For 11 germanium vacancies, the maximum shift of a host atom, defect formation energy and outward shift of the neighbours were obtained from PET-MAD-S 1.6 calculations carried out with UPET, and the results are collected in the following table.

| crystal | crystal structure | defect | max. shift of a host atom (Å) | defect formation energy (eV) | mean outward shift of neighbours (Å) |
|---|---|---|---|---|---|
| GeSnSe4 | I-4 | Ge vacancy, +0.8% biaxial strain in the (001) plane, cell of 29 atoms | 0.88 | 2.11 | -0.565 |
| Si3Ge4Sn | P3m1 | Ge vacancy (next to 1 Ge and 3 Sn), cell of 31 atoms | 0.42 | 1.02 | -0.381 |
| SiGe5 | Imm2 | Ge vacancy (next to 4 Ge), cell of 29 atoms | 0.40 | 2.74 | -0.358 |
| Si5Ge3 | Amm2 | Ge vacancy (site 1 of 2), cell of 31 atoms | 0.35 | 3.84 | -0.323 |
| Ge | P6_3/mmc | Ge vacancy (site 2 of 2), cell of 31 atoms | 0.37 | 2.49 | -0.316 |
| Si2Ge9C | P3m1 | Ge vacancy (site 2 of 9), cell of 47 atoms | 0.37 | 3.06 | -0.313 |
| SiGe7 | P3m1 | Ge vacancy (site 5 of 7), cell of 31 atoms | 0.31 | 2.82 | -0.300 |
| Si7Ge | Pm | Ge vacancy (site 2 of 2), cell of 31 atoms | 0.29 | 4.00 | -0.246 |
| SiGe | P6_3mc | Ge vacancy (site 2 of 2), cell of 31 atoms | 0.30 | 3.05 | -0.242 |
| CaZn4CdGe2 | R-3m | Ge vacancy, cell of 31 atoms | 0.19 | 0.89 | -0.144 |
| ZnGeP2 | I-42d | Ge vacancy, cell of 31 atoms | 0.07 | 4.38 | -0.042 |

A larger outward shift of the neighbours is usually accompanied by a smaller maximum shift of a host atom in this table. An exception is the Ge vacancy in Si2Ge9C compared with the Ge vacancy in Si5Ge3. Its outward shift of the neighbours is larger: -0.313 Å versus -0.323 Å. Its maximum shift of a host atom is larger: 0.37 Å versus 0.35 Å. The extremes of the outward shift of the neighbours in this set are the Ge vacancy in ZnGeP2, at -0.042 Å, and the Ge vacancy in GeSnSe4, at -0.565 Å, the former being the largest and the latter the smallest.